Listed here are the change in volume per atom, distance to the site's neighbours and substitution energy of 9 indium-doped crystals, as obtained from PET-OMat-S calculations run in UPET 0.3.1.

```
crystal     crystal structure                      defect  change in volume (%)  mean distance to neighbours (Å)  substitution energy (eV)
AlGaB2N4                   Cm  In-doped, cell of 32 atoms                   2.7                             2.03                      2.96
FeCu2GeS4               I-42m  In-doped, cell of 32 atoms                   2.4                             2.51                     -0.18
Si3Ge                  Pmc2_1  In-doped, cell of 32 atoms                   1.6                             2.56                      1.05
ZrHfO4                   Cmmm  In-doped, cell of 24 atoms                   1.1                             2.19                      7.52
La2CuAgSi2              P-6m2  In-doped, cell of 24 atoms                   1.0                             2.56                     -0.12
Ga8SbAs7                  R3m  In-doped, cell of 48 atoms                   0.9                             2.64                      0.27
Sc2Si2O7                 C2/m  In-doped, cell of 33 atoms                   0.9                             2.21                      5.09
Li3Mg3Ag2                Amm2  In-doped, cell of 32 atoms                   0.6                             3.01                     -0.32
Cd4Se3S                 P-43m  In-doped, cell of 32 atoms                   0.5                             2.63                      0.34
```

Of the crystals in the table, In-doped ZrHfO4 has the highest substitution energy (7.52 eV) and In-doped Li3Mg3Ag2 the lowest (-0.32 eV). In most cases, the crystals with a larger distance to the site's neighbours are those with a lower substitution energy. The tendency does not hold for In-doped Cd4Se3S and In-doped FeCu2GeS4. With 2.63 Å against 2.51 Å, In-doped Cd4Se3S has the larger distance to the site's neighbours, but with 0.34 eV against -0.18 eV, its substitution energy is higher.

The defect energies refer to neutral defects, with atoms exchanged with the pure elements.